The table lists density of states near the Fermi level and volume per atom for 9 crystals of two elements, calculated with rev-vdW-DF2 in CP2K 2026.2.

| crystal | structure | DOS within 0.2 eV of the Fermi level (states/eV per atom) | volume per atom (Å³) |
|---|---|---|---|
| SrPd5 | P6/mmm | 0.971 | 18.80 |
| Cr3Si | Pm-3n | 0.691 | 11.34 |
| ZrS | P4/nmm | 0.680 | 17.87 |
| MoC | zinc blende | 0.636 | 12.90 |
| MoH | P4_2/mmc | 0.572 | 9.53 |
| NbPt2 | I4/mmm | 0.473 | 16.31 |
| W3Si | Pm-3n | 0.436 | 14.93 |
| NiAs2 | Pnnm | 0.422 | 16.80 |
| TiRu | CsCl type | 0.262 | 14.47 |

In this table, volume per atom and density of states near the Fermi level show no clear relation to each other.